# Table of electron affinity, minimum direct gap and ionisation energy for films with (11-20) faces

For 7 films with (11-20) faces, the electron affinity, minimum direct gap and ionisation energy were computed with r2SCAN using GPAW, and the results are collected in the following table. The geometries were taken from an earlier relaxation with PBEsol.

```
crystal           crystal structure                   film  electron affinity (eV)  minimum direct gap (eV)  ionisation energy (eV)
RbBa2PCl2(11-20)              P-6m2                  8.9 Å                    1.46                     1.27                    2.73
Y2H2C(11-20)                  P-3m1                  3.6 Å                    1.50                     1.17                    2.60
LiScS2(11-20)                 P-6m2                  8.7 Å                    3.37                     1.99                    5.33
LiInS2(11-20)                     –  8 Å, S at the surface                    3.72                     3.02                    6.69
GaInAsP(11-20)                 P3m1                  8.1 Å                    3.72                     1.84                    5.45
CdS(11-20)                 wurtzite                 10.3 Å                    4.13                     2.19                    6.32
GaAlAs2(11-20)                  R3m                 16.0 Å                    4.17                     1.58                    5.41
```

A broad positive relation between minimum direct gap and ionisation energy is observed: a larger minimum direct gap mostly goes with a higher ionisation energy. This does not hold for LiScS2(11-20) compared with GaInAsP(11-20). With a larger minimum direct gap, 1.99 eV versus 1.84 eV, LiScS2(11-20) nonetheless has a lower ionisation energy, 5.33 eV versus 5.45 eV. The 3 crystals that contain sulfur have a mean ionisation energy of 6.11 eV, against 4.05 eV for the rest. Of the crystals listed, LiInS2(11-20) has the highest ionisation energy, 6.69 eV, and Y2H2C(11-20) has the lowest ionisation energy, 2.60 eV.